Crystals of space group P4/nmm: mean nearest-neighbour distance, elastic constant C11, elastic constant C13 and elastic constant C33

Each of the 9 crystals of space group P4/nmm in the table has its mean nearest-neighbour distance, elastic constant C11, elastic constant C13 and elastic constant C33 listed, as calculated with SevenNet-0 in SevenNet 0.13.0.

\begin{tabular}{lrrrr}
\hline
crystal & mean nearest-neighbour distance (Å) & C11 (GPa) & C13 (GPa) & C33 (GPa) \\
\hline
MgInBi & 3.08 & 26.09 & 18.0 & 26 \\
MgPd2Sn2 & 2.76 & 50.25 & 73.9 & 125 \\
ThSbTe & 3.24 & 81.48 & 47.8 & 98 \\
ThSbSe & 3.02 & 98.51 & 47.5 & 107 \\
ThSbS & 2.82 & 125.87 & 51.7 & 135 \\
PdRuGe & 2.47 & 167.42 & 150.7 & 273 \\
LuHS & 2.43 & 173.39 & 60.6 & 104 \\
CoPdGe & 2.40 & 174.95 & 141.7 & 305 \\
YScN2 & 2.27 & 315.84 & 108.9 & 323 \\
\hline
\end{tabular}

- ThSbTe tops the table in mean nearest-neighbour distance with 3.24 Å, while YScN2 comes last with 2.27 Å.
- There is a tendency for the elastic constant C11 to be lower in crystals whose mean nearest-neighbour distance is larger.
- An exception appears with ThSbSe (mean nearest-neighbour distance 3.02 Å, elastic constant C11 98.51 GPa) and MgPd2Sn2 (mean nearest-neighbour distance 2.76 Å, elastic constant C11 50.25 GPa): the crystal with the larger mean nearest-neighbour distance, ThSbSe, has the higher elastic constant C11.
- The mean nearest-neighbour distance grows steadily along ThSbS 2.82 Å, ThSbSe 3.02 Å, ThSbTe 3.24 Å, where a single element is replaced by the next one down its group.